## Values of formation energy and density of states near the Fermi level for crystals that contain nitrogen

The following 16 crystals that contain nitrogen are shown with formation energy and density of states near the Fermi level. The calculations used r2SCAN and were run in VASP. The mean atomic mass was not calculated with the other values. It is taken from the formula.

```
crystal    structure  formation energy (eV/atom)  DOS within 0.2 eV of the Fermi level (states/eV per atom)  mean atomic mass (u)
ZrNb3C2N2         Pm                       -0.85                                                       0.53                 52.75
BeReN2      P6_3/mmc                       -0.15                                                       0.52                 55.81
Zr2HfCrN4       C2/m                       -1.64                                                       0.33                 58.62
RuWN           I-4m2                        0.11                                                       0.72                 99.64
HfTaWN3         P3m1                       -0.92                                                       0.38                 97.55
Ti6NO2         P-31m                       -1.81                                                       0.63                 37.02
AlW2N3         P-6m2                       -0.42                                                       0.27                 72.78
ZrHfTi2N4       Cmmm                       -1.94                                                       0.41                 52.68
TiVN2         P4/mmm                       -1.57                                                       0.65                 31.71
Zr2TiMoN4      I-4m2                       -1.51                                                       0.55                 47.79
B5As2PN2         R3m                       -0.08                                                       0.03                 26.29
In2PN          P-3m1                        0.34                                                       0.34                 68.66
Ti4AlInN2      P-6m2                       -1.26                                                       0.47                 45.16
TaNb3N4         Imm2                       -1.38                                                       0.06                 64.46
BSbN2          P-4m2                        0.37                                                       0.52                 40.15
B2SbN          P-4m2                        0.65                                                       0.35                 39.35
```

The density of states near the Fermi level is highest for RuWN (0.72 states/eV per atom) and lowest for B5As2PN2 (0.03 states/eV per atom). The density of states near the Fermi level does not follow the formation energy in any clear way. The mean density of states near the Fermi level is 0.54 states/eV per atom for the 5 crystals that contain titanium and 0.37 states/eV per atom for the rest.